Using rev-vdW-DF2 as implemented in CP2K 2026.2, the ionisation energy, electron affinity and band gap were computed for 8 films with (001) faces. The table summarizes these values. The atomic positions and cell shapes were optimized in advance with another method, PBEsol.

| crystal | crystal structure | film | ionisation energy (eV) | electron affinity (eV) | band gap (eV) |
|---|---|---|---|---|---|
| LiAgF4(001) | P2_1/c | 12.1 Å | 9.0 | 8.43 | 0.59 |
| GaInO3(001) | C2/m | 17.7 Å | 6.8 | 6.18 | 0.57 |
| TaInSe2S2(001) | P2_1/c | 6.3 Å | 5.8 | 4.98 | 0.84 |
| TaNO(001) | C2/m | 12.8 Å | 6.3 | 4.58 | 1.69 |
| SiO2(001) | P4_12_12 | 8.8 Å | 8.3 | 4.29 | 3.98 |
| ScAlN2(001) | I4_1/amd | 4.2 Å | 3.9 | 2.80 | 1.05 |
| Sc4InN5(001) | I4/m | 4.5 Å | 4.1 | 2.62 | 1.50 |
| BaO(001) | rock salt | 14.0 Å | 3.4 | 1.48 | 1.88 |

A larger electron affinity usually goes together with a higher ionisation energy in this table. A case that does not fit is that of TaInSe2S2(001) and SiO2(001). The electron affinity is 4.98 eV for TaInSe2S2(001) and 4.29 eV for SiO2(001), and the ionisation energy is 5.8 eV and 8.3 eV, so the crystal with the larger electron affinity here has the lower ionisation energy. The 3 crystals that contain nitrogen have a mean ionisation energy of 4.8 eV, compared with 6.7 eV for the others.